# Crystals of four elements: band gap and mean nearest-neighbour distance

In this section I turn to 13 crystals of four elements. Their band gap and mean nearest-neighbour distance, as listed below, come from calculations with PBEsol that I carried out in VASP 6.6.1.

```
crystal	structure	band gap (eV)	mean nearest-neighbour distance (Å)
BaHfSi3O9	P-6c2	4.8	1.74
Ta3Nb3CN5	P4mm	0.0	2.19
YGaCu2O4	Imm2	1.2	1.89
B4Sb2PN	R3m	0.0	1.93
CdPb2Se2S	Immm	0.2	2.82
Co3Pt2Si3Ge2	P3m1	0.0	2.35
AlGaIn6N8	P3m1	0.3	2.01
Cs2Mg2SbP	P4mm	0.9	3.05
CdHgTeS	R3m	0.0	2.61
Hf2SiPbO8	Pm	1.4	1.96
V2AlGaO6	R3	0.0	1.91
K4Mg4SbP3	I4mm	1.5	2.91
Ba2HfSnSe6	P-3m1	0.0	2.84
```

For these crystals, band gap and mean nearest-neighbour distance seem to vary independently of one another. I have separated the 3 crystals that contain hafnium from the rest. Their mean band gap is 2.1 eV, against 0.4 eV for the others.

With PBEsol, one should expect band gaps that are usually smaller than the measured ones.